Calculated surface energy and band gap for 11 films that contain tin are given in the table. The calculations used r2SCAN as implemented in GPAW 26.7.0.

| crystal | crystal structure | film | surface energy (J/m²) | band gap (eV) |
|---|---|---|---|---|
| PtSnSe(001) | P2_13 | 6.4 Å | 0.415 | 0.85 |
| Sn3TeSe2(100) | Immm | 8.7 Å | 0.152 | 0.61 |
| ScSn3(0001) | P6_3/mmc | 5.6 Å | 0.372 | 0.00 |
| Ag3Sn(0001) | P6_3/mmc | 7.1 Å | 0.722 | 0.00 |
| HfSnS4(110) | Imma | 7.8 Å | 0.464 | 1.19 |
| KSnAs(10-10) | P6_3mc | 14.2 Å | 0.651 | 0.00 |
| YSn3(111) | Cu3Au type | 5.4 Å | 0.553 | 0.00 |
| WSn2(0001) | P6_222 | 5.0 Å | 1.012 | 0.00 |
| ZnSn2O3(100) | C2/m | 4.4 Å | 0.616 | 0.95 |
| HfSnO4(010) | Pnc2 | 4.9 Å | 2.033 | 2.84 |
| AuSn4(110) | Ccce | 11.5 Å | 0.431 | 0.00 |

Of the crystals listed, HfSnO4(010) has the highest surface energy, at 2.033 J/m², while Sn3TeSe2(100) has the lowest, at 0.152 J/m². The surface energy and the band gap vary largely independently of each other in these data.